Calculated mean nearest-neighbour distance, formation energy and density of crystals that contain sulfur

Calculated values of mean nearest-neighbour distance, formation energy and density are given below for 11 crystals that contain sulfur. All calculations were performed with LDA in CP2K.

| crystal | mean nearest-neighbour distance (Å) | formation energy (eV/atom) | density (g/cm³) |
|---|---|---|---|
| KLaS2 (R-3m) | 2.944 | -2.0376 | 3.7 |
| Al4Se3S3 (P2/m) | 2.388 | -0.9976 | 3.7 |
| Na3YIn2S6 (C2/m) | 2.674 | -1.3408 | 3.9 |
| Al2HgS4 (I-4) | 2.284 | -0.9840 | 4.3 |
| ZrSnS4 (C2/m) | 2.533 | -1.0537 | 4.4 |
| Cu3SeS2 (P-6m2) | 2.228 | -0.2712 | 5.5 |
| Sn3SeS2 (I4/mmm) | 2.843 | -0.4390 | 5.8 |
| GeBi2Te2S2 (I-4m2) | 2.847 | -0.0341 | 6.7 |
| ZnHgSeS (Pmm2) | 2.401 | -0.5028 | 6.8 |
| Bi4Te3S3 (C2/m) | 2.847 | -0.2456 | 7.4 |
| SnPb4Te2S3 (I4mm) | 2.863 | -0.4248 | 7.8 |

In general, the formation energy is higher where the density is higher. Not all crystals follow this pattern. For ZnHgSeS, the density is 6.8 g/cm³ and thus higher than the 5.5 g/cm³ of Cu3SeS2, while the formation energy of ZnHgSeS (-0.5028 eV/atom) is lower than that of Cu3SeS2 (-0.2712 eV/atom). A further exception is given by SnPb4Te2S3 and GeBi2Te2S2: the density of SnPb4Te2S3 is higher (7.8 g/cm³ against 6.7 g/cm³), yet its formation energy is lower (-0.4248 eV/atom against -0.0341 eV/atom).

It is not shown by these calculations whether all of the crystals can be made. Some are known only on paper.